### A table of maximum atomic spin moment, gap between filled and empty levels and maximum shift of a host atom for point defects in crystals that contain lutetium

In this example we look at 10 point defects in crystals that contain lutetium. For each of them the table gives the maximum atomic spin moment, gap between filled and empty levels and maximum shift of a host atom, all calculated with r2SCAN using the unnamed plane-wave code.

| crystal | crystal structure | defect | max. spin moment of an atom (μB) | gap between filled and empty levels (eV) | max. shift of a host atom (Å) |
|---|---|---|---|---|---|
| LuScSi2O7 | C2 | Lu interstitial, cell of 34 atoms | 0.164 | 0.4 | 0.8 |
| LuScTa2O8 | C2 | Ta vacancy (site 1 of 2), cell of 23 atoms | 1.111 | 0.1 | 0.3 |
| LuAl2GaO6 | R3 | Al vacancy (site 2 of 2), cell of 39 atoms | 0.402 | 0.7 | 0.3 |
| LuAsO4 | I4_1/amd | As vacancy, cell of 47 atoms | 0.293 | 1.0 | 1.8 |
| LuGaIn2O6 | R3 | Ga vacancy, cell of 39 atoms | 0.573 | 0.1 | 0.3 |
| Lu3GaO6 | R-3 | Ga vacancy (site 2 of 2), cell of 39 atoms | 0.269 | 0.0 | 0.2 |
| Lu2Si2O7 | P4_12_12 | Si vacancy, cell of 43 atoms | 0.672 | 1.5 | 1.5 |
| LuSc2F9 | Cmmm | F vacancy (site 3 of 4), cell of 23 atoms | 0.127 | 1.0 | 0.3 |
| LuVO4 | I4_1/amd | V vacancy, cell of 35 atoms | 1.086 | 0.0 | 0.1 |
| Lu2O3 | Ia-3 | Lu vacancy (site 2 of 2), cell of 39 atoms | 0.197 | 0.0 | 0.3 |

There is a clear trend between the maximum shift of a host atom and the gap between filled and empty levels. On the whole, the crystals with a larger maximum shift of a host atom also show a larger gap between filled and empty levels. Not every pair follows the trend, however. The Lu interstitial in LuScSi2O7 has a larger maximum shift of a host atom than the F vacancy in LuSc2F9, with 0.8 Å compared with 0.3 Å, but its gap between filled and empty levels of 0.4 eV is smaller than the 1.0 eV of the F vacancy in LuSc2F9.